Calculated values of mean nearest-neighbour distance and density for crystals of space group F-43m

Calculations with PET-OMat-S in UPET yield the mean nearest-neighbour distance and density for 21 crystals of space group F-43m. These values make up the table. The mean atomic mass is not a result of the calculations. It follows directly from the formula.

```
crystal     mean nearest-neighbour distance (Å)  density (g/cm³)  mean atomic mass (u)
Ga8AsP7                                    2.39              4.2                 53.10
Ti8Ge7C                                    2.36              4.2                 56.46
GaFe4S8                                    2.24              4.3                 42.28
MgTi4NiO8                                  2.02              4.3                 28.75
LaYAl4                                     3.00              4.3                 55.96
CeYAl4                                     2.96              4.5                 56.16
SrMgZrVO6                                  2.12              4.6                 35.01
Be5Pd                                      2.24              4.7                 25.25
Mg2CdSn                                    3.14              4.9                 69.93
Li2GaRh                                    2.60              5.7                 46.63
Ge5SnN8                                    1.98              6.5                 42.42
Li2AgBi                                    2.97              6.8                 82.68
LaMnTlMoO6                                 2.14              7.3                 59.02
Li2HgBi                                    3.11              7.6                105.86
AlCoNiRu                                   2.52              8.3                 61.42
GaCu2Ag                                    2.64              8.9                 76.17
LiCdAuSn                                   2.96              9.1                108.76
LuYMgOs                                    3.03              9.2                119.60
NiCuPdSn                                   2.68              9.8                 86.84
LiTlCuAu                                   2.80             11.6                117.96
BaZrPt4                                    2.90             14.2                168.15
```

Of the crystals in the table, 3 contain copper. Their density averages 10.1 g/cm³, against 6.4 g/cm³ for the others. As a rule, a higher mean atomic mass goes with a higher density, though the rule need not hold for every pair. Compare Ti8Ge7C with Be5Pd. The mean atomic mass is 56.46 u for Ti8Ge7C and 25.25 u for Be5Pd. The density, however, is 4.2 g/cm³ for Ti8Ge7C and 4.7 g/cm³ for Be5Pd, so it is lower for Ti8Ge7C. Of the two crystals, Ti8Ge7C has the heavier atoms. It is nonetheless the less dense one. The reason is the volume per atom, which is 22.3 Å³ for Ti8Ge7C and 8.9 Å³ for Be5Pd. The extra room more than offsets the extra mass. The tendency also fails for Ga8AsP7 and SrMgZrVO6. The mean atomic mass is higher for Ga8AsP7 (53.10 u) than for SrMgZrVO6 (35.01 u). The density, by contrast, is lower for Ga8AsP7 (4.2 g/cm³) than for SrMgZrVO6 (4.6 g/cm³). The lower density of Ga8AsP7 compared with SrMgZrVO6 comes from the room its atoms occupy. Its volume per atom is 21.2 Å³, against 12.8 Å³ for SrMgZrVO6. This outweighs the heavier atoms of Ga8AsP7.